Below are the formation energy and mean nearest-neighbour distance of 9 crystals of space group C2/m, all calculated with PET-MAD-S 1.6 using UPET 0.3.1. Not all of these crystals are known to be makeable, and some exist only on paper. Calculations like these do not settle that.

```
crystal	formation energy (eV/atom)	mean nearest-neighbour distance (Å)
HfTi	0.0442	2.99
TaReSi4	-0.3525	2.60
NaZnGa8	-0.0203	2.59
TiMo2SnS8	-0.8192	2.43
WMo2N3	-0.4469	2.17
NaLiGa8	-0.1758	2.64
Na6LiAgS4	-1.1685	2.56
TiTaNbN3	-1.4167	2.13
IrTe2	-0.3415	2.64
```

The formation energy and the mean nearest-neighbour distance tend to move together in this set: crystals with a higher formation energy usually have a larger mean nearest-neighbour distance. An exception to this is NaZnGa8. Its formation energy (-0.0203 eV/atom) is higher than that of IrTe2 (-0.3415 eV/atom), yet its mean nearest-neighbour distance (2.59 Å) is smaller than the 2.64 Å of IrTe2. At the top of the formation energy range is HfTi with 0.0442 eV/atom, and at the bottom is TiTaNbN3 with -1.4167 eV/atom.